The table lists maximum atomic spin moment, change in volume per atom and distance to the site's neighbours for 6 selenium-doped crystals, calculated with PBE in GPAW.

```json
[
  {"crystal": "Co2B", "crystal structure": "I4/mcm", "defect": "Se-doped, cell of 24 atoms", "max. spin moment of an atom (μB)": 1.1, "change in volume (%)": 5.662, "mean distance to neighbours (Å)": 2.3220},
  {"crystal": "NaScCl4", "crystal structure": "Pbcn", "defect": "Se-doped, cell of 24 atoms", "max. spin moment of an atom (μB)": 0.4, "change in volume (%)": 1.039, "mean distance to neighbours (Å)": 2.6121},
  {"crystal": "Li3BrCl2", "crystal structure": "P3m1", "defect": "Se-doped, cell of 48 atoms", "max. spin moment of an atom (μB)": 0.3, "change in volume (%)": -0.045, "mean distance to neighbours (Å)": 2.5718},
  {"crystal": "NaBr", "crystal structure": "rock salt", "defect": "Se-doped, cell of 32 atoms", "max. spin moment of an atom (μB)": 0.3, "change in volume (%)": 0.279, "mean distance to neighbours (Å)": 3.0356},
  {"crystal": "LiBr", "crystal structure": "I4/mmm", "defect": "Se-doped, +2% biaxial strain in the (001) plane, cell of 32 atoms", "max. spin moment of an atom (μB)": 0.3, "change in volume (%)": 0.720, "mean distance to neighbours (Å)": 2.7592},
  {"crystal": "K2IBr", "crystal structure": "P4/mmm", "defect": "Se-doped, cell of 32 atoms", "max. spin moment of an atom (μB)": 0.3, "change in volume (%)": -0.092, "mean distance to neighbours (Å)": 3.5760}
]
```

In most pairs, the crystal with the larger distance to the site's neighbours has the smaller maximum atomic spin moment. An exception appears with Se-doped NaScCl4 (distance to the site's neighbours 2.6121 Å, maximum atomic spin moment 0.4 μB) and Se-doped Li3BrCl2 (distance to the site's neighbours 2.5718 Å, maximum atomic spin moment 0.3 μB): the crystal with the larger distance to the site's neighbours, Se-doped NaScCl4, has the larger maximum atomic spin moment. Se-doped K2IBr tops the table in distance to the site's neighbours with 3.5760 Å, while Se-doped Co2B comes last with 2.3220 Å.